The table lists the minimum direct gaps of 9 crystals of space group P3m1, calculated with PBE0 in PySCF. Structural relaxation had been performed beforehand with PBE. The mean atomic mass was not a result of the calculations but followed from the chemical formula.

| crystal | minimum direct gap (eV) | mean atomic mass (u) |
|---|---|---|
| Al3SbAs2 | 2.01 | 58.8 |
| CdPbS2 | 3.22 | 95.9 |
| LiAgCl2 | 4.07 | 46.4 |
| CuBiO2 | 2.93 | 76.1 |
| Pb2TeSe | 2.16 | 155.2 |
| Cd2SeS | 2.10 | 84.0 |
| Cd3TeSe2 | 1.33 | 103.8 |
| LiAuCl2 | 2.89 | 68.7 |
| Al3Sb2As | 1.66 | 66.6 |

Within this set of crystals, the minimum direct gap showed no clear dependence on the mean atomic mass. The minimum direct gap ranged from 1.33 eV for Cd3TeSe2 to 4.07 eV for LiAgCl2. The 3 crystals that contain selenium had a mean minimum direct gap of 1.86 eV, compared with 2.80 eV for the others.